A look at effective hole mass and electron affinity in sheets that contain bismuth

Collected below are 10 sheets that contain bismuth and their effective hole mass and electron affinity, each value the result of a rev-vdW-DF2 calculation in VASP 6.6.1.

| crystal | form | hole mass (mₑ) | electron affinity (eV) |
|---|---|---|---|
| Bi2Sb2Te5S | single layer | 0.4 | 4.6 |
| BiSb5Te9 | 2 layers | 0.2 | 4.6 |
| GeBi2Te4 | 2 layers | 0.3 | 4.4 |
| ZnBi2Te4 | 2 layers | 0.3 | 4.6 |
| GeSnBi4Te8 | single layer | 0.6 | 4.5 |
| BiSb3Te6 | single layer | 0.5 | 4.5 |
| Sn2BiSb3Te8 | 2 layers | 0.4 | 4.5 |
| BiIO | single layer | 0.5 | 4.9 |
| BiSbTe2Se | single layer | 0.4 | 4.6 |
| Bi2Te3 | 3 layers | 1.1 | 4.7 |

Looking at effective hole mass alone, Bi2Te3 leads with 1.1 mₑ, and BiSb5Te9 trails with 0.2 mₑ. Set side by side, the effective hole masses and electron affinities in the table do not follow each other in any obvious way.